Calculated density of states near the Fermi level and Fermi velocity: crystals of space group Pmm2

Below are density of states near the Fermi level and Fermi velocity for 17 crystals of space group Pmm2. The values were computed with LDA, using GPAW. Geometry relaxation was done separately, with PBEsol. Mean atomic masses are taken from the formulas, not from the calculations.

```
crystal	DOS within 0.2 eV of the Fermi level (states/eV per atom)	mean Fermi velocity (×10⁵ m/s)	mean atomic mass (u)
CrMoN2	0.623	3.421	44.0
GeSn2C	0.317	7.117	80.5
Co2AgIr	1.177	2.295	104.5
Ti2CuPd	1.061	2.504	66.4
Y2ZrNb	1.201	2.496	90.5
Ti2PdPt	1.102	3.128	99.3
TiNbSi2	0.590	4.548	49.2
Ti2AgPd	1.185	2.519	77.5
Y2HfNb	1.234	2.522	112.3
Cu2AgPt	0.356	6.751	107.5
GeSn2Pb	0.151	6.130	129.3
AlGaSbN	0.309	7.308	58.1
GaInAsN	0.241	5.219	68.4
Ag3Sb	0.281	9.591	111.3
NbMoN2	0.392	4.519	54.2
InBSbAs	0.475	6.675	80.6
Al2SbAs	0.325	10.455	62.7
```

Density of states near the Fermi level and Fermi velocity tend to move in opposite directions: where density of states near the Fermi level is higher, Fermi velocity is mostly lower. One exception: Al2SbAs, with density of states near the Fermi level 0.325 states/eV per atom, has a Fermi velocity of 10.455 ×10⁵ m/s, while GeSn2Pb, with density of states near the Fermi level 0.151 states/eV per atom, has 6.130 ×10⁵ m/s. So Al2SbAs has the higher density of states near the Fermi level but its Fermi velocity is higher. The 3 crystals that contain palladium have a mean density of states near the Fermi level of 1.116 states/eV per atom, the others one of 0.548 states/eV per atom.